Fermi velocities for crystals of two elements

GPAW calculations with rSCAN give the Fermi velocities listed here for 16 crystals of two elements. The crystal structures were relaxed beforehand with PBE. The atomic mass column is taken from the chemical formula alone.

```
crystal	mean Fermi velocity (×10⁵ m/s)	mean atomic mass (u)
SnPb (I-4m2)	12.2	163
WGe (WC type)	4.9	128
CoPt (P4/mmm)	4.5	127
ScBi (rock salt)	6.2	127
WN (WC type)	7.1	99
WN (NiAs type)	8.2	99
GeSn (R-3m)	4.9	96
CoRh (CsCl type)	5.1	81
GaSe (NiAs type)	8.4	74
NbAl (WC type)	5.3	60
Si2Sn (P6/mmm)	10.7	58
ZrN (rock salt)	10.4	53
AlCu (WC type)	8.6	45
NiSi (Pmmn)	5.9	43
Ca3Mg (Fm-3m)	3.6	36
Si3C (R3m)	6.6	24
```

Between the Fermi velocity and the mean atomic mass of these crystals no clear connection appears. Fermi velocity ranges from 3.6 ×10⁵ m/s for Ca3Mg to 12.2 ×10⁵ m/s for SnPb.